### Table of density of states near the Fermi level and substitution energy for manganese-doped crystals

This table gives density of states near the Fermi level and substitution energy for 7 manganese-doped crystals. The values are not measured. They were calculated with PBE, using VASP 6.6.1.

| crystal | crystal structure | defect | DOS within 0.4 eV of the Fermi level (states/eV per atom) | substitution energy (eV) |
|---|---|---|---|---|
| YGa5Co | P4/mmm | Mn-doped, cell of 28 atoms | 0.38 | 0.7 |
| FeB4 | Pnnm | Mn-doped, cell of 40 atoms | 0.32 | -0.6 |
| NbCrW2P2 | P4mm | Mn-doped, cell of 24 atoms | 0.59 | 0.9 |
| Cu | fcc | Mn-doped, cell of 27 atoms | 0.34 | 0.4 |
| Co3NiSi4 | R3 | Mn-doped, cell of 32 atoms | 0.36 | -0.2 |
| Ti2CoNiSi8 | Cmmm | Mn-doped, cell of 24 atoms | 0.38 | 1.2 |
| AlNi | CsCl type | Mn-doped, cell of 32 atoms | 0.48 | 1.1 |

Of all crystals in the table, Mn-doped Ti2CoNiSi8 has the highest substitution energy and Mn-doped FeB4 the lowest. Crystals with a higher substitution energy mostly have a higher density of states near the Fermi level as well. This is a tendency, not a strict rule. The tendency does not hold for Mn-doped Ti2CoNiSi8 and Mn-doped NbCrW2P2. For Mn-doped Ti2CoNiSi8, the substitution energy is 1.2 eV and the density of states near the Fermi level is 0.38 states/eV per atom. For Mn-doped NbCrW2P2, they are 0.9 eV and 0.59 states/eV per atom. So Mn-doped Ti2CoNiSi8 has the higher substitution energy but the lower density of states near the Fermi level. Each defect is neutral, and its energy is counted relative to the pure elements, which supply or take up the exchanged atoms.